This table covers 11 crystals of space group P-43m. Their minimum direct gaps were calculated in GPAW 26.7.0 at the HSE06@PBE level. Before these calculations, the crystal structures were relaxed with PBE. The mean atomic mass is not a calculated result but follows from the formula.

| crystal | minimum direct gap (eV) | mean atomic mass (u) |
|---|---|---|
| Be4Se3S | 3.5 | 38.13 |
| ZnCd3S4 | 2.1 | 66.36 |
| GeC7 | 3.6 | 19.59 |
| Al3InAs4 | 1.9 | 61.93 |
| ZnCd3Se4 | 1.4 | 89.81 |
| Zn4S3O | 2.2 | 46.71 |
| Al4AsP3 | 2.0 | 34.47 |
| ZnCd3Te4 | 1.4 | 114.13 |
| KLi7O4 | 5.6 | 12.64 |
| SnC7 | 2.5 | 25.35 |
| Ga3AlAs4 | 1.2 | 66.98 |

As the minimum direct gap rises, the mean atomic mass mostly drops, though not in every case. Despite a minimum direct gap of 2.2 eV, larger than the 2.0 eV of Al4AsP3, Zn4S3O has a mean atomic mass of 46.71 u, which is higher than the 34.47 u of Al4AsP3. For the 3 crystals that contain cadmium, the mean minimum direct gap is 1.6 eV, compared with 2.8 eV for all other entries. The largest minimum direct gap in the table belongs to KLi7O4 (5.6 eV), the smallest to Ga3AlAs4 (1.2 eV).